## Calculated values: elastic constant C12 and density of crystals that contain tantalum

Calculations with EAM in LAMMPS 22 Jul 2025 supplied the elastic constant C12 and density of the 11 crystals that contain tantalum shown in the table.

| crystal | structure | C12 (GPa) | density (g/cm³) |
|---|---|---|---|
| TiTaAl5Co | P4/mmm | 136.8 | 5.5 |
| Ti2Ta | P3m1 | 101.1 | 8.6 |
| Ti3Ta2 | P3m1 | 338.7 | 9.5 |
| TiTaMo | P3m1 | 117.5 | 10.5 |
| TaCu5 | P6_322 | 116.1 | 11.2 |
| TaAg3 | Cu3Au type | 123.8 | 12.3 |
| Ta2Co | I4/mcm | 178.8 | 14.8 |
| TiTa6 | R-3 | 130.6 | 15.0 |
| ZrTiTa12 | R-3 | 135.0 | 15.0 |
| TaCoW | P3m1 | 113.2 | 15.4 |
| Ta5W3 | Im-3m | 182.9 | 17.7 |

In these crystals, the elastic constant C12 and the density do not appear to be related in any clear way. Although their elastic constant C12 is almost equal (136.8 GPa for TiTaAl5Co, 135.0 GPa for ZrTiTa12), the two crystals differ markedly in density, with 5.5 g/cm³ and 15.0 g/cm³. Ti3Ta2 shows the highest elastic constant C12 in the table (338.7 GPa), while Ti2Ta shows the lowest elastic constant C12 (101.1 GPa).